### Data brief: mean nearest-neighbour distances of crystals of space group Cmmm that contain tungsten

Using VASP, r2SCAN calculations were carried out for 13 crystals of space group Cmmm that contain tungsten. The table holds their calculated mean nearest-neighbour distances. Unlike the other columns, the mean atomic mass came from the formula rather than from the calculations.

| crystal | mean nearest-neighbour distance (Å) | mean atomic mass (u) |
|---|---|---|
| Ta2NbW3 | 2.780 | 168 |
| TaW | 2.779 | 182 |
| TaNbW4 | 2.737 | 168 |
| ZrTiW12 | 2.732 | 168 |
| NbAl6W | 2.689 | 55 |
| Fe2NiW2 | 2.536 | 108 |
| AlWSe2S2 | 2.396 | 72 |
| W3S7O2 | 2.197 | 67 |
| ScWO4 | 1.977 | 49 |
| RuWO4 | 1.959 | 58 |
| Ir2RuWO8 | 1.946 | 66 |
| W2MoO9 | 1.902 | 51 |
| WSO6 | 1.687 | 39 |

The largest mean nearest-neighbour distance in the table belonged to Ta2NbW3 (2.780 Å), the smallest to WSO6 (1.687 Å). Crystals with a larger mean nearest-neighbour distance mostly had a higher mean atomic mass as well. Against this, NbAl6W had a larger mean nearest-neighbour distance than W3S7O2 (2.689 Å and 2.197 Å), while its mean atomic mass was lower (55 u and 67 u). For ZrTiW12 the mean nearest-neighbour distance was 2.732 Å and the mean atomic mass 168 u. For NbAl6W the mean nearest-neighbour distance was close, at 2.689 Å, but the mean atomic mass was 55 u.